For 7 crystals that contain cobalt we calculated the maximum atomic spin moment and degree of spin polarisation near the Fermi level with r2SCAN+rVV10, using the unnamed plane-wave code. The results are collected in the table below. Structural relaxation was done separately, with r2SCAN, ahead of the calculations reported here.

```
crystal            max. spin moment of an atom (μB)  degree of spin polarisation (%)
ZrCoF6 (Fm-3m)                                2.635                            100.0
CoW7 (C2/m)                                   1.900                              5.3
NbCoCu (Imma)                                 1.698                              0.9
Co3Ni3Ru (R3m)                                2.000                             54.7
FeCo4Ni4 (I4/mmm)                             2.997                             72.0
AlCo2 (P-3m1)                                 2.238                             33.5
Th2CoAu3 (P-6m2)                              1.826                             25.9
```

The maximum atomic spin moment spans a range from 1.698 μB for NbCoCu up to 2.997 μB for FeCo4Ni4. The table shows a positive tendency between maximum atomic spin moment and degree of spin polarisation near the Fermi level. A larger maximum atomic spin moment mostly comes with a higher degree of spin polarisation near the Fermi level. A counterexample: CoW7 (maximum atomic spin moment 1.900 μB, degree of spin polarisation near the Fermi level 5.3 %) and Th2CoAu3 (maximum atomic spin moment 1.826 μB, degree of spin polarisation near the Fermi level 25.9 %). The maximum atomic spin moment of CoW7 is larger, yet its degree of spin polarisation near the Fermi level is lower.